For 12 crystals that contain aluminium we tabulate the volume per atom, elastic constant C13, formation energy and bulk modulus. These are computed results, obtained with PET-MAD-S 1.6 using UPET.

| crystal | structure | volume per atom (Å³) | C13 (GPa) | formation energy (eV/atom) | bulk modulus (GPa) |
|---|---|---|---|---|---|
| AlInB2As4 | R3m | 19.313 | 50.5 | −0.0034 | 82.5 |
| AlCuAg2 | I-4m2 | 15.081 | 95.0 | −0.0062 | 104.3 |
| AlMo3 | P4/mmm | 15.271 | 171.3 | −0.0362 | 194.5 |
| Al3In3Sb5P | P3m1 | 30.531 | 29.1 | −0.2301 | 49.8 |
| Al2In4Sb5P | P3m1 | 31.449 | 26.7 | −0.2391 | 48.0 |
| Al4In4Sb3AsP4 | R3m | 26.638 | 32.3 | −0.3738 | 58.9 |
| Ti3AlB2 | P6_3/mmc | 13.802 | 80.3 | −0.3752 | 116.5 |
| AlIn2As2P | I-4m2 | 25.578 | 50.7 | −0.4486 | 63.9 |
| Al3Ga4As7 | R3m | 22.853 | 31.4 | −0.5171 | 66.0 |
| ScAlAs2 | P-4m2 | 25.648 | 53.1 | −0.7860 | 63.1 |
| Al4In2PN5 | P3m1 | 13.424 | 99.0 | −0.8406 | 152.9 |
| TiAlCN | R3m | 9.304 | 118.5 | −1.0263 | 273.2 |

For the bulk modulus, the extremes are TiAlCN (273.2 GPa) and Al2In4Sb5P (48.0 GPa), the former being the highest and the latter the lowest. As a general trend, a crystal with a higher bulk modulus tends to have a smaller volume per atom. Compare AlMo3 with Ti3AlB2. The bulk modulus is 194.5 GPa for AlMo3 and 116.5 GPa for Ti3AlB2, so AlMo3 has the higher bulk modulus, but its volume per atom is larger: 15.271 Å³ against 13.802 Å³.